**Table of estimated Vickers hardness, elastic constant C11, maximum zone-centre phonon frequency without LO shift and elastic constant C12 for crystals that contain phosphorus**

For 10 crystals that contain phosphorus, the table shows the estimated Vickers hardness, elastic constant C11, maximum zone-centre phonon frequency without LO shift and elastic constant C12. These were obtained from SevenNet-0 calculations in SevenNet.

| crystal | structure | estimated Vickers hardness (GPa) | C11 (GPa) | max. phonon at Γ, no LO shift (cm⁻¹) | C12 (GPa) |
|---|---|---|---|---|---|
| Al3AsP2 | P3m1 | 5.29 | 134.01 | 406 | 59.74 |
| BP | zinc blende | 10.48 | 248.43 | 574 | 153.04 |
| Al4SbAs2P | P3m1 | 3.97 | 102.92 | 411 | 48.21 |
| Al4AsP3 | P-43m | 5.10 | 118.18 | 383 | 70.30 |
| AlGa2SbP2 | P3m1 | 3.65 | 98.75 | 380 | 47.35 |
| In3SbAsP | P3m1 | 2.07 | 57.53 | 281 | 29.50 |
| In4Sb2AsP | R3m | 1.87 | 54.64 | 281 | 29.63 |
| Al4SbAs2P | R3m | 3.98 | 107.43 | 416 | 46.47 |
| InB3Sb2P2 | R3m | 4.20 | 122.06 | 691 | 58.44 |
| In7Sb2P5 | R3m | 2.36 | 67.90 | 311 | 31.29 |

Most crystals with a higher maximum zone-centre phonon frequency without LO shift also have a higher elastic constant C11. The rule is not strict. Compare Al4SbAs2P (P3m1) with Al4AsP3. The maximum zone-centre phonon frequency without LO shift is higher for Al4SbAs2P (P3m1) (411 cm⁻¹) than for Al4AsP3 (383 cm⁻¹). Still, the elastic constant C11 of Al4SbAs2P (P3m1) is lower, at 102.92 GPa against 118.18 GPa. The 6 crystals that contain arsenic have a mean maximum zone-centre phonon frequency without LO shift of 363 cm⁻¹. For the others, the mean is 489 cm⁻¹.